# Crystals that contain gallium: formation energy and density of states near the Fermi level

The table lists the formation energy and density of states near the Fermi level of 9 crystals that contain gallium. All values were calculated with LDA in VASP.

```
crystal,structure,formation energy (eV/atom),DOS within 0.2 eV of the Fermi level (states/eV per atom)
SrGaSO2,P4/mmm,-1.7053,0.9
Sc2GaP3,P-6m2,-0.8953,0.2
TaGa3,I4/mmm,-0.2395,0.2
Ga2CdSnO6,P-6m2,-1.5107,0.1
Ga2PdSi2,P-3m1,-0.0143,0.3
GaIn3P4,I-43m,0.1391,0.4
GaSiGeO6,P2,-2.0484,0.9
CeGaNi,P-62m,-0.5881,1.0
ZrHfGa,Ima2,-0.4809,0.9
```

The range of the density of states near the Fermi level runs from 0.1 states/eV per atom for Ga2CdSnO6 to 1.0 states/eV per atom for CeGaNi. There is no clear tendency linking the formation energy to the density of states near the Fermi level here.